**Crystals that contain tantalum: Young's modulus, maximum zone-centre phonon frequency without LO shift, minimum optical phonon frequency and bulk modulus**

We calculated the Young's modulus, maximum zone-centre phonon frequency without LO shift, minimum optical phonon frequency and bulk modulus for 8 crystals that contain tantalum using MACE-MPA-0 in MACE 0.3.16, and the results are gathered in the table.

```json
[
  {"crystal": "Hf3Ta2Al3 (P6_3/mcm)", "Young's modulus (GPa)": 150.86, "max. phonon at Γ, no LO shift (cm⁻¹)": 295.4, "min. optical phonon at Γ (cm⁻¹)": 26, "bulk modulus (GPa)": 138},
  {"crystal": "Ta3Co3SiGe2 (P-6)", "Young's modulus (GPa)": 209.14, "max. phonon at Γ, no LO shift (cm⁻¹)": 386.4, "min. optical phonon at Γ (cm⁻¹)": 71, "bulk modulus (GPa)": 216},
  {"crystal": "Ta4NbW3C4 (Pm)", "Young's modulus (GPa)": 303.37, "max. phonon at Γ, no LO shift (cm⁻¹)": 567.0, "min. optical phonon at Γ (cm⁻¹)": 76, "bulk modulus (GPa)": 293},
  {"crystal": "ZrTa3WC5 (Cm)", "Young's modulus (GPa)": 514.05, "max. phonon at Γ, no LO shift (cm⁻¹)": 660.6, "min. optical phonon at Γ (cm⁻¹)": 58, "bulk modulus (GPa)": 367},
  {"crystal": "LuTaPb2O6 (R3)", "Young's modulus (GPa)": 97.45, "max. phonon at Γ, no LO shift (cm⁻¹)": 707.9, "min. optical phonon at Γ (cm⁻¹)": 54, "bulk modulus (GPa)": 111},
  {"crystal": "YTiTa2O8 (C2)", "Young's modulus (GPa)": 81.00, "max. phonon at Γ, no LO shift (cm⁻¹)": 726.3, "min. optical phonon at Γ (cm⁻¹)": 95, "bulk modulus (GPa)": 89},
  {"crystal": "NaNdTa2O6 (Fm-3m)", "Young's modulus (GPa)": 169.53, "max. phonon at Γ, no LO shift (cm⁻¹)": 791.6, "min. optical phonon at Γ (cm⁻¹)": -167, "bulk modulus (GPa)": 204},
  {"crystal": "YTaO4 (Pbcn)", "Young's modulus (GPa)": 204.38, "max. phonon at Γ, no LO shift (cm⁻¹)": 813.2, "min. optical phonon at Γ (cm⁻¹)": 54, "bulk modulus (GPa)": 169}
]
```

There is a general tendency for a higher bulk modulus to go with a higher Young's modulus. Do not expect it to hold for every pair. A case that breaks the pattern is NaNdTa2O6. Its bulk modulus of 204 GPa is higher than the 169 GPa of YTaO4, and yet its Young's modulus, at 169.53 GPa, is lower than the 204.38 GPa of YTaO4. If you separate out the 4 crystals that contain oxygen, their mean Young's modulus comes to 138.09 GPa. The remaining crystals have a mean of 294.36 GPa. In the phonon table, a negative frequency stands for an imaginary one. An imaginary frequency means the structure is not stable in this form.